### Single layers: ionisation energy and minimum direct gap

Calculations with PBEsol, run in GPAW 26.7.0, supply the ionisation energy and minimum direct gap of the 13 single layers in the table. Before these calculations, the crystal structures had been relaxed with PBE+D3(BJ).

| crystal | ionisation energy (eV) | minimum direct gap (eV) |
|---|---|---|
| LiHf2CuSe5 | 4.59 | 0.311 |
| HfS3 | 5.88 | 1.030 |
| HfPtS4 | 5.98 | 1.043 |
| BiSbTeSe2 | 5.61 | 1.191 |
| In2Te5 | 5.00 | 1.279 |
| Sc2CdSe4 | 5.55 | 1.350 |
| InTe | 5.50 | 1.603 |
| MoS2 | 6.02 | 1.780 |
| WS2 | 5.74 | 1.972 |
| Al2SeS | 6.03 | 2.609 |
| CdMoTeO6 | 7.97 | 3.099 |
| YIO | 6.28 | 3.855 |
| ZrP2H2O6 | 6.35 | 3.983 |

The minimum direct gap and the ionisation energy mostly rise together in this table. Compare InTe with HfS3: the minimum direct gap of InTe, 1.603 eV, exceeds that of HfS3, 1.030 eV, yet the ionisation energy of InTe, 5.50 eV, is lower than the 5.88 eV of HfS3.